### Films that contain silicon and their work function, mean nearest-neighbour distance and surface energy

The table below lists work function, mean nearest-neighbour distance and surface energy for 10 films that contain silicon, all calculated at the PBEsol level with the unnamed plane-wave code.

```
crystal          crystal structure    film  work function (eV)  mean nearest-neighbour distance (Å)  surface energy (J/m²)
CeCu2SiGe(100)                I4mm   4.1 Å               3.983                               2.4660                   1.66
Co2Si(100)                    Pnma   4.8 Å               4.689                               2.2713                   2.51
TiSi2(001)                    Fddd   6.4 Å               3.847                               2.5290                   2.15
MnFePdSi(110)                F-43m   8.2 Å               4.762                               2.4271                   1.91
TiSiGe(110)                   Fdd2   4.2 Å               4.532                               2.5268                   1.56
MgGa2SiN4(100)               I-42m   4.5 Å               5.697                               1.8118                   3.18
NiSi(001)                     Pnma  13.8 Å               4.482                               2.2593                   2.15
Mg2Si(311)            antifluorite   5.7 Å               4.319                               2.5384                   1.25
Co2PtSi6(10-10)              P-3m1   9.9 Å               4.987                               2.2839                   1.86
Hf3Si2(101)                 P4/mbm   8.0 Å               3.825                               2.5951                   2.56
```

- Where the work function is larger, the mean nearest-neighbour distance is usually smaller.
- For MnFePdSi(110) and NiSi(001), things go the other way: MnFePdSi(110) leads in work function with 4.762 eV against 4.482 eV, but its mean nearest-neighbour distance is larger, at 2.4271 Å compared with 2.2593 Å.
- The largest mean nearest-neighbour distance in the table belongs to Hf3Si2(101), at 2.5951 Å, and the smallest to MgGa2SiN4(100), at 1.8118 Å.